### Computed density and volume per atom for crystals of space group P6_3/mmc

The table lists 10 crystals of space group P6_3/mmc. For each crystal it gives the density and volume per atom. All values were calculated with PBEsol in ABINIT.

```
crystal  density (g/cm³)  volume per atom (Å³)
GaAgO2             7.307                 11.91
Cr2GaC             7.170                 10.75
Ti2AlN             4.409                 12.87
AlCuS2             3.511                 18.29
CoSi               5.011                 14.42
InAgO2             7.209                 14.67
AlAgO2             6.336                 10.93
Cr2AlC             5.500                 10.79
TaC               12.423                 12.90
MoB2               7.201                  9.04
```

The volume per atom ranges from 9.04 Å³ to 18.29 Å³. The low end is MoB2. The high end is AlCuS2. There is no clear trend of the volume per atom with the density in this table. The density follows from two numbers. One is the mean atomic mass in u. The other is the volume per atom in Å³. Their ratio times 1.6605 is the density in g/cm³. The density hardly differs between InAgO2 and MoB2. It is 7.209 g/cm³ and 7.201 g/cm³. The volume per atom is clearly different, at 14.67 Å³ and 9.04 Å³.